For 9 crystals of four elements, we calculated the maximum atomic spin moments with HISS in the unnamed code, and the results are gathered in the table below. Before these calculations, the structures were relaxed with a different method, r2SCAN. We should keep in mind that the mean atomic mass comes from the formula alone, not from the calculations.

```
crystal	structure	mean atomic mass (u)	max. spin moment of an atom (μB)
SrYFe2O5	P4/mmm	41	4.0
BaSrFe6O8	Immm	43	3.5
SrLaFe2O5	P4/mmm	46	4.0
SrLuFe2O5	P4/mmm	50	4.0
AlFe6SnC2	Fm-3m	50	2.3
Al8FeRuOs2	Pm	63	2.7
FeCoRuGe	F-43m	72	3.4
FeCoRuGe	P3m1	72	3.5
Ga2Co3GeSn	C2/c	73	1.2
```

For the 4 crystals that contain oxygen, the mean maximum atomic spin moment comes to 3.9 μB. The remaining crystals average 2.6 μB. There is a general tendency for the mean atomic mass to be lower in crystals whose maximum atomic spin moment is larger. Compare FeCoRuGe (P3m1) with AlFe6SnC2. Although the maximum atomic spin moment of FeCoRuGe (P3m1) (3.5 μB) is larger than that of AlFe6SnC2 (2.3 μB), the mean atomic mass of FeCoRuGe (P3m1) (72 u) is higher than that of AlFe6SnC2 (50 u).